UPET calculations with PET-OMat-S give the mean nearest-neighbour distance and elastic constant C12 listed here for 7 crystals of space group Pm-3 that contain tungsten.

```
crystal	mean nearest-neighbour distance (Å)	C12 (GPa)
AlGaW6	2.57	141.31
CoIrW6	2.54	157.80
AlPtW6	2.56	143.57
AgPtW6	2.60	145.23
CoPtW6	2.54	170.89
CuPtW6	2.55	149.12
ZnNiW6	2.55	151.30
```

Of all crystals here, CoPtW6 has the highest elastic constant C12 and AlGaW6 the lowest. Where the elastic constant C12 is higher, the mean nearest-neighbour distance is usually smaller. AgPtW6 does not fit this trend. Its elastic constant C12 is higher than that of AlGaW6 (145.23 GPa against 141.31 GPa), yet its mean nearest-neighbour distance is larger (2.60 Å against 2.57 Å).